Below are calculated values of the formation energy, density and effective electron mass for 8 crystals that contain tantalum. The method is LAK, and the program is VASP 6.6.1. Unlike the other columns, the mean atomic mass comes from the formula alone.

```
crystal	structure	mean atomic mass (u)	formation energy (eV/atom)	density (g/cm³)	electron mass (mₑ)
TaRuBi	half-Heusler	164	0.0133	12.72	0.163
TaPb2BiO6	R-3	90	-2.0169	9.55	0.624
TaPbSbO6	F-43m	67	-2.2102	8.06	0.354
Cs2TaNbO6	Fm-3m	64	-2.6289	7.35	0.467
TaNbP2O10	P4mm	35	-2.8652	4.85	1.708
Na2TaNbO6	Fm-3m	42	-2.8951	5.53	0.453
TaPO5	P4/nmm	42	-2.9120	5.77	2.511
KTaO3	cubic perovskite	54	-3.0382	6.89	0.443
```

The formation energy of TaRuBi is 0.0133 eV/atom, the highest in the table. The formation energy of KTaO3 is −3.0382 eV/atom, the lowest. Most crystals with a higher formation energy also have a higher mean atomic mass. The rule is not strict. TaNbP2O10 does not fit the pattern when set beside KTaO3. Its formation energy is higher (−2.8652 eV/atom against −3.0382 eV/atom). Its mean atomic mass is lower (35 u against 54 u).